Calculated density of states near the Fermi level and mean nearest-neighbour distance of crystals that contain gallium

The values in the table were not taken from experiment but calculated with PBEsol+D3(BJ) in GPAW 26.7.0: they gave the density of states near the Fermi level and mean nearest-neighbour distance of 16 crystals that contain gallium.

```
crystal      structure  DOS within 0.2 eV of the Fermi level (states/eV per atom)  mean nearest-neighbour distance (Å)
LiGa3       Cu3Au type                                                       0.31                                 2.79
Ga4C             Pm-3m                                                       0.44                                 2.31
GaAu2           I4/mmm                                                       0.27                                 2.73
GaSbP2           P-4m2                                                       0.52                                 2.43
SrAl2GaSi        P-3m1                                                       0.30                                 2.65
Ga4C             P-43m                                                       0.32                                 2.04
GaBi       zinc blende                                                       0.08                                 2.71
Ga3BiSbP          P3m1                                                       0.09                                 2.51
Li2GaAu          F-43m                                                       0.28                                 2.63
GaInTe2         P4/mmm                                                       0.41                                 2.94
Li2Ga             Cmcm                                                       0.23                                 2.59
SrGa2           P6/mmm                                                       0.47                                 2.77
GaInSe2         P4/mmm                                                       0.37                                 2.77
LiGa             Fd-3m                                                       0.16                                 2.63
Ga3Cu2           P-3m1                                                       0.36                                 2.44
GaSe       zinc blende                                                       0.84                                 2.60
```

Of all entries, GaSe had the highest density of states near the Fermi level (0.84 states/eV per atom) and GaBi the lowest density of states near the Fermi level (0.08 states/eV per atom). Sorting the crystals by mean nearest-neighbour distance left their density of states near the Fermi level values in no recognisable order.